For 16 crystals of space group P-3m1, the table reports the net spin moments per atom. These are calculated values: SIESTA was used with PBEsol throughout. The crystal structures had been relaxed with PBE before these calculations were made. The mean atomic mass needs no calculation. It is given by the formula of each crystal.

```
crystal       net moment per atom (μB)  mean atomic mass (u)
Na2CrCoO4                        0.375                    28
Na2CoNiO4                        0.128                    28
LaTiAl2O6                        0.100                    34
Fe3Co4Ni2Si3                     1.121                    50
NbMnP2                           0.492                    52
Fe5Ni                            2.272                    56
CaMn2As2                         0.000                    60
Fe5Pd                            2.291                    64
Fe3Co4Ni2Sn3                     1.192                    73
NbMnAs2                          0.775                    74
Fe5Pt                            2.285                    79
Hf4Cr2BN                         0.565                   105
NiCu3Pt2                         0.147                   107
Cs2MnNiI6                        0.300                   114
Cs2MnCoI6                        0.200                   114
Cs2MnCuI6                        0.402                   115
```

Of all crystals in the table, Fe5Pd has the largest net spin moment per atom (2.291 μB) and CaMn2As2 the smallest (0.000 μB). There is no clear connection between the net spin moment per atom and the mean atomic mass among these crystals. Among the crystals, 5 contain iron. Their mean net spin moment per atom is 1.832 μB, compared with 0.317 μB for the others.